The table lists minimum direct gap and energy above the bulk for 8 sheets that contain antimony, all calculated with PBE+D3(BJ) in VASP 6.6.1.

```
crystal               form  minimum direct gap (eV)  energy above the bulk (J/m²)
BiSb3Te5Se        3 layers                    0.205                          0.46
Sb4Se3S3          3 layers                    0.262                          0.32
Bi2Sb2Te5S        3 layers                    0.319                          0.41
InBiSb4Te9        2 layers                    0.457                          0.46
Bi3Sb3Te5Se4  single layer                    1.005                          0.42
Bi2Sb2Se3S3   single layer                    1.085                          0.39
AgSbBr4           2 layers                    1.410                          0.22
SbBr3             2 layers                    2.407                          0.18
```

Range of minimum direct gap: from 0.205 eV for BiSb3Te5Se up to 2.407 eV for SbBr3. There is a general tendency here for a larger minimum direct gap to go with a lower energy above the bulk. Bi3Sb3Te5Se4 goes against this: its minimum direct gap is larger than that of Sb4Se3S3 (1.005 eV against 0.262 eV), yet its energy above the bulk of 0.42 J/m² is higher than the 0.32 J/m² of Sb4Se3S3. Averaged over the 4 crystals that contain tellurium, the minimum direct gap is 0.496 eV. The remaining crystals average 1.291 eV.